This table lists the band gaps of 13 crystals that contain zirconium, calculated with RPBE in GPAW 26.7.0. All geometries were relaxed with PBE first, and the values here were calculated on those. Unlike the other columns, the mean atomic mass is simply worked out from each formula.

| crystal | structure | mean atomic mass (u) | band gap (eV) |
|---|---|---|---|
| CaZrPd2Sn2 | R3m | 96.93 | 0.00 |
| Zr2HfGeSe8 | P-42m | 88.78 | 0.15 |
| Zr2HfWS8 | C2/m | 66.77 | 0.00 |
| Mg2ZrSiO6 | R3 | 26.39 | 4.75 |
| ZrHf3O8 | Pmm2 | 62.89 | 4.47 |
| BaZrAl2O6 | R32 | 37.85 | 3.05 |
| ZrMo2N3 | P-6m2 | 54.19 | 0.00 |
| Zr3GeO8 | I-42m | 39.52 | 4.09 |
| ZrMoCN | R3m | 53.30 | 0.00 |
| ZrTi2Pb3O9 | P-3m1 | 63.50 | 2.16 |
| Ba2ZrTiO6 | Pmm2 | 50.97 | 2.38 |
| ZrHfSi2 | P2_1/m | 81.47 | 0.00 |
| Zr4Mo2BN | P-3m1 | 72.70 | 0.00 |

The mean atomic mass hardly tells ZrHf3O8 and ZrTi2Pb3O9 apart (62.89 u against 63.50 u). The band gap does, with 4.47 eV against 2.16 eV. The mean atomic mass and the band gap mostly move in opposite directions, so a higher mean atomic mass usually means a smaller band gap. Not every pair fits. The mean atomic mass of Zr2HfGeSe8 is higher than that of ZrMo2N3 (88.78 u against 54.19 u), and still the band gap of Zr2HfGeSe8 is larger (0.15 eV against 0.00 eV). The 6 crystals that contain oxygen have a mean band gap of 3.48 eV, the others one of 0.02 eV.